For 8 point defects in crystals that contain tellurium, this entry gives distance to the site's neighbours and change in volume per atom as obtained from SevenNet-l3i5+D3(BJ) calculations in SevenNet 0.13.0.

<table>
<tr><th>crystal</th><th>crystal structure</th><th>defect</th><th>mean distance to neighbours (Å)</th><th>change in volume (%)</th></tr>
<tr><td>RbCuTe</td><td>P4/nmm</td><td>12.5% Zn, +1% biaxial strain in the (001) plane</td><td>2.745</td><td>0.968</td></tr>
<tr><td>ZnTe</td><td>zinc blende</td><td>3.7% Cd</td><td>2.788</td><td>0.764</td></tr>
<tr><td>Sn2Sb2Te5</td><td>Cm</td><td>Cl-doped, cell of 36 atoms</td><td>3.096</td><td>0.220</td></tr>
<tr><td>Ga2In2TeSe3</td><td>P3m1</td><td>I-doped, cell of 32 atoms</td><td>2.817</td><td>0.076</td></tr>
<tr><td>GaAgTe2</td><td>I-42d</td><td>6.25% As</td><td>2.477</td><td>-1.773</td></tr>
<tr><td>As2Te3</td><td>C2/m</td><td>8.33% O</td><td>2.828</td><td>-2.850</td></tr>
<tr><td>CdTe</td><td>wurtzite</td><td>25% Ge</td><td>2.694</td><td>-3.210</td></tr>
<tr><td>Te</td><td>P3_121</td><td>As-doped, cell of 27 atoms</td><td>2.938</td><td>-4.610</td></tr>
</table>

Across these crystals, distances to the site's neighbours and changes in volume per atom vary without evident connection.